# Calculated densities of states near the Fermi level of crystals that contain tin

We calculated the densities of states near the Fermi level of 10 crystals that contain tin with revPBE. The calculations used FLEUR. The table gives the results. The structures come from an earlier relaxation with PBE. The mean atomic mass follows directly from the composition. It is not computed.

```
crystal    structure  DOS within 0.2 eV of the Fermi level (states/eV per atom)  mean atomic mass (u)
YZnSn           Imma                                                       0.58                 91.00
MnSn2         I4/mcm                                                       0.56                 97.45
MgNi2Sn      Heusler                                                       0.52                 65.10
Fe3W3Sn2       P-6m2                                                       0.49                119.56
In3Sn           Cmmm                                                       0.46                115.79
InAgSn            Cm                                                       0.43                113.80
Au6GeSn         Pmm2                                                       0.29                171.64
Ag6GeSn         Pmm2                                                       0.28                104.82
Sr2TaSnO6       C2/m                                                       0.22                 57.09
SiSn            P3m1                                                       0.16                 73.40
```

We find no clear link between density of states near the Fermi level and mean atomic mass in these crystals. The highest density of states near the Fermi level in the table belongs to YZnSn (0.58 states/eV per atom). The lowest density of states near the Fermi level belongs to SiSn (0.16 states/eV per atom).